# Films with (001) faces: computed ionisation energy and electron affinity

Below are the ionisation energy and electron affinity of 10 films with (001) faces. These were computed, not measured. We used r2SCAN as run in the unnamed code. The geometries came from an earlier relaxation with PBEsol.

| crystal | crystal structure | film | ionisation energy (eV) | electron affinity (eV) |
|---|---|---|---|---|
| HfVO4(001) | P2_1 | 9.9 Å | 2.94 | 2.82 |
| HfTiO4(001) | P2/c | 5.1 Å | 6.34 | 2.98 |
| BeInN(001) | Cmce | 5.0 Å | 4.28 | 3.29 |
| GeTe(001) | P4/nmm | 17.7 Å | 4.58 | 4.11 |
| ZrS2(001) | P2_1/c | 9.3 Å | 5.57 | 4.22 |
| HfSe2(001) | P2_1/c | 16.2 Å | 5.57 | 4.41 |
| TaInSe2S2(001) | P2_1/c | 6.3 Å | 5.92 | 4.88 |
| NiP2(001) | Pa-3 | 13.5 Å | 5.01 | 4.97 |
| NiWO4(001) | P2/c | 9.8 Å | 6.85 | 5.26 |
| SnO2(001) | rutile | 4.8 Å | 6.52 | 5.55 |

- A larger electron affinity generally went with a higher ionisation energy. This was a tendency, not a strict rule.
- Compare NiP2(001) with HfTiO4(001). The electron affinity of NiP2(001) was 4.97 eV, that of HfTiO4(001) was 2.98 eV. The ionisation energy came to 5.01 eV and 6.34 eV. So the ionisation energy of NiP2(001) was lower, against the tendency.
- The largest electron affinity belonged to SnO2(001). It came to 5.55 eV. The smallest belonged to HfVO4(001), at 2.82 eV.
- Among the crystals that contain hafnium, 3 in all, the electron affinity averaged 3.40 eV. The remaining crystals averaged 4.61 eV.